Table of distance to the site's neighbours and density of states near the Fermi level for point defects in crystals that contain selenium

Here we look at 9 point defects in crystals that contain selenium. Their distance to the site's neighbours and density of states near the Fermi level were calculated with PBE in VASP and are given in the table.

| crystal | crystal structure | defect | mean distance to neighbours (Å) | DOS within 0.4 eV of the Fermi level (states/eV per atom) |
|---|---|---|---|---|
| Cu2SeO | P-4m2 | 12.5% H, −1.6% biaxial strain in the (001) plane | 1.790 | 0.39 |
| CuSe2 | Pa-3 | 12.5% S | 2.435 | 0.58 |
| Cu2SeS | P3m1 | 11.1% Sb | 2.552 | 0.36 |
| HfTiSe2S2 | – | 25% In, sheet | 2.712 | 0.17 |
| FeSe | NiAs type | Bi-doped, cell of 32 atoms | 2.759 | 1.14 |
| TaWSe4 | – | 16.7% Sb, sheet | 2.767 | 0.34 |
| Cr2Se3 | R-3 | 25% Sn | 2.789 | 0.29 |
| ZrPtTe2Se2 | – | 25% Bi, sheet | 2.890 | 0.29 |
| NbSe2 | – | 14.3% Bi, sheet | 2.897 | 0.51 |

The density of states near the Fermi level does not follow the distance to the site's neighbours in any obvious direction for this set. The density of states near the Fermi level spans from 0.17 states/eV per atom for HfTiSe2S2 with 25% In to 1.14 states/eV per atom for Bi-doped FeSe.